Results for sheets that contain selenium: layer spacing and interlayer binding energy

Calculated layer spacing and interlayer binding energy for 15 sheets that contain selenium are given in the table. The calculations used PBE+D3(BJ) as implemented in GPAW 26.7.0.

```
crystal                             form  layer spacing (Å)  binding energy of the two layers (J/m²)
NbSeS               parallel, Se over Nb               6.12                                     0.54
TaSeS               parallel, Se over Ta               6.15                                     0.54
TiTeSe              parallel, Se over Se               6.26                                     0.55
PtTeSe              parallel, Te over Se               6.32                                     0.31
ZrTeSe              parallel, Se over Se               6.35                                     0.47
WSe2                 parallel, Se over W               6.40                                     0.55
HfSeS                parallel, S over Se               6.52                                     0.27
MoTeSe           turned 180°, Te over Mo               6.60                                     0.58
NbSe2               parallel, Se over Se               6.74                                     0.40
Ga2TeSe          turned 180°, Se over Ga               8.16                                     0.30
GaInTeSe   turned 180°, Te over a hollow               8.24                                     0.31
Al2TeSe          turned 180°, Se over Te               8.99                                     0.19
BiSbTeSe2           parallel, Se over Te               9.64                                     0.42
GaSbSe2S          turned 180°, Se over S               9.86                                     0.23
BiSbTe2Se           parallel, Te over Te              10.93                                     0.24
```

There is a general tendency for the interlayer binding energy to be lower in crystals whose layer spacing is larger, with some departures. This does not hold for BiSbTeSe2 and HfSeS. Although the layer spacing of BiSbTeSe2 is larger (9.64 Å compared with 6.52 Å), its interlayer binding energy is higher (0.42 J/m² compared with 0.27 J/m²). Although the layer spacing is almost identical for PtTeSe (6.32 Å) and ZrTeSe (6.35 Å), the interlayer binding energy differs markedly: 0.31 J/m² against 0.47 J/m².